The table below holds the lattice parameter a and effective electron mass of 8 crystals of space group P1 that contain nitrogen. All values were calculated with LDA in VASP.

```
crystal	a (Å)	electron mass (mₑ)
Zn4SiGe3N8	5.1085	0.243
ScAlGa2In2N6	5.3059	0.256
Y2Sc6AlInN10	5.4813	0.280
Mg4SiGe3N8	5.0895	0.292
Zn4Si3GeN8	5.0318	0.320
Mg4Si3GeN8	5.0017	0.353
Y2AlGa2InN6	5.2371	0.382
ZrSi2GeN4O2	5.1159	1.422
```

The lattice parameter a of Y2Sc6AlInN10, 5.4813 Å, is the largest in the table, and that of Mg4Si3GeN8, 5.0017 Å, is the smallest. In this table, the effective electron mass and the lattice parameter a show no clear connection. For the 3 crystals that contain indium, the lattice parameter a averages 5.3414 Å. The remaining crystals average 5.0695 Å.